This section collects the ionisation energy, minimum direct gap and electron affinity of 7 sheets that contain sulfur. Every value was obtained from optB88-vdW calculations carried out in SIESTA. Structural relaxation had been carried out with PBE+D3(BJ) before the properties were calculated.

```
crystal,form,ionisation energy (eV),minimum direct gap (eV),electron affinity (eV)
GaS,4 layers,5.84,1.844,3.99
In2SeS,single layer,6.32,1.837,4.57
WMo2S6,single layer,6.13,1.717,4.42
SnS2,2 layers,6.83,1.681,5.39
SnP2S6,2 layers,6.16,1.184,5.00
HfS3,single layer,5.99,1.153,4.92
Zr3HfS8,2 layers,6.42,0.976,5.44
```

The two ends of the range in minimum direct gap are marked by GaS, with 1.844 eV, and by Zr3HfS8, with 0.976 eV. The electron affinity and the minimum direct gap broadly move in opposite directions. Where the electron affinity is larger, the minimum direct gap is usually smaller. The trend does not hold for every pair. For SnS2 the electron affinity is 5.39 eV, larger than the 4.92 eV of HfS3, but the minimum direct gap of SnS2 is 1.681 eV, which is larger than the 1.153 eV found for HfS3. Although the electron affinity of SnS2 (5.39 eV) is close to that of Zr3HfS8 (5.44 eV), the minimum direct gap is 1.681 eV for the one and 0.976 eV for the other.